## Computed formation energy and density of states near the Fermi level for crystals of space group C2/m

This table covers 12 crystals of space group C2/m. Its columns give the formation energy and density of states near the Fermi level, computed with LDA using CP2K 2026.2. Keep in mind that the mean atomic mass is not computed. It is fixed by the formula.

| crystal | formation energy (eV/atom) | DOS within 0.2 eV of the Fermi level (states/eV per atom) | mean atomic mass (u) |
|---|---|---|---|
| Zr6Al2CO | −1.082 | 0.64 | 63 |
| TiAl3 | −0.175 | 0.52 | 32 |
| MnPTe3 | 0.038 | 0.51 | 94 |
| TiO | −2.928 | 0.40 | 32 |
| SiSnPb | 0.273 | 0.38 | 118 |
| In4PClO4 | −1.192 | 0.30 | 59 |
| InSbTe2Se | −0.251 | 0.27 | 114 |
| Ga2Sb2Te3Se3 | −0.185 | 0.26 | 100 |
| In4Te3S3 | −0.410 | 0.18 | 94 |
| ZrSnS4 | −1.054 | 0.14 | 56 |
| SiSnC | 0.516 | 0.08 | 53 |
| AlBP2 | −0.243 | 0.07 | 25 |

Zr6Al2CO has the highest density of states near the Fermi level here, 0.64 states/eV per atom. AlBP2 has the lowest, 0.07 states/eV per atom. Now compare the density of states near the Fermi level with the mean atomic mass. In this table there is no clear relation between them.